For 8 films with (110) faces that contain nitrogen, we calculated the ionisation energy and electron affinity with HSE06 as implemented in VASP 6.6.1. The crystal structures had been relaxed beforehand with a different method, PBE.

| crystal | crystal structure | film | ionisation energy (eV) | electron affinity (eV) |
|---|---|---|---|---|
| YScN2(110) | P4/mmm | 7.1 Å | 3.7 | 2.55 |
| ScN(110) | rock salt | 16.0 Å | 3.8 | 2.79 |
| ScAlN2(110) | P4/mmm | 4.3 Å | 4.2 | 2.15 |
| YSc2InN4(110) | – | 10 Å, In at the surface | 4.5 | 3.50 |
| YSc2AlN4(110) | – | 10 Å, Al at the surface | 5.2 | 3.72 |
| InN(110) | zinc blende | 7.1 Å | 5.9 | 4.60 |
| AlN(110) | zinc blende | 9.3 Å | 6.6 | 2.75 |
| Ge2N2O(110) | Imm2 | 5.9 Å | 7.3 | 4.67 |

In most cases, the crystals with the higher ionisation energy also have the larger electron affinity. AlN(110) and YSc2InN4(110) run against this tendency. AlN(110) has the higher ionisation energy of the two (6.6 eV against 4.5 eV), yet its electron affinity is smaller (2.75 eV against 3.50 eV).